## Calculated shear modulus and longitudinal speed of sound of crystals that contain scandium

Below are 11 crystals that contain scandium with their shear modulus and longitudinal speed of sound. The values come from calculations with PET-OMat-S, run in UPET.

```
crystal	structure	shear modulus (GPa)	longitudinal speed of sound (km/s)
LaSc7	P-6m2	22.6	4.6
ScBi	rock salt	26.0	3.5
YSc2Ga2N5	R3m	62.1	6.8
ScFe2	cubic Laves	65.6	5.3
ScGa3In2N6	Cm	66.5	6.3
ScAl2Ga3N6	Cm	89.3	7.9
YScIn2N4	I-4m2	92.5	6.6
Y2Sc3In3N8	Pmm2	102.1	7.0
Sc2InN3	P-3m1	109.7	7.6
Sc3GaN4	Pmmm	126.3	8.6
Sc5Al3N8	C2/m	139.9	9.7
```

The longitudinal speed of sound and the shear modulus tend to go together. A higher longitudinal speed of sound usually comes with a higher shear modulus. One exception is YSc2Ga2N5 against ScGa3In2N6. YSc2Ga2N5 has the higher longitudinal speed of sound (6.8 km/s against 6.3 km/s), but its shear modulus is lower: 62.1 GPa against 66.5 GPa.